Table of crystals of space group R3m with minimum direct gaps

The following table holds minimum direct gaps of 9 crystals of space group R3m, as computed with HSE06 in PySCF 2.15.1. The structures come from an earlier relaxation with r2SCAN, a different method from the one used here. Mean atomic mass needs no calculation. The formula fixes it.

```
crystal   mean atomic mass (u)  minimum direct gap (eV)
AlInSbAs                    85                    0.210
In2AsP                      84                    0.562
Al2SbP                      52                    1.050
B2SbAs                      55                    1.888
B2AsP                       32                    3.538
KNbO3                       36                    4.536
KClO3                       25                    6.689
RbClO3                      34                    6.851
CsClO3                      43                    7.002
```

For the minimum direct gap, CsClO3 leads the table with 7.002 eV, and AlInSbAs comes last with 0.210 eV. The table shows the mean atomic mass mostly running against the minimum direct gap: larger minimum direct gap, lower mean atomic mass. Not every pair follows the pattern. For CsClO3 and B2AsP, the minimum direct gaps are 7.002 eV and 3.538 eV, so CsClO3 has the larger minimum direct gap, yet the mean atomic masses are 43 u and 32 u, and the mean atomic mass of CsClO3 is the higher one. Replacing one element by the next heavier member of its group raises the minimum direct gap each time: KClO3 6.689 eV, RbClO3 6.851 eV, CsClO3 7.002 eV. Averaged over the 3 crystals that contain chlorine, the minimum direct gap is 6.847 eV, against 1.964 eV for the rest.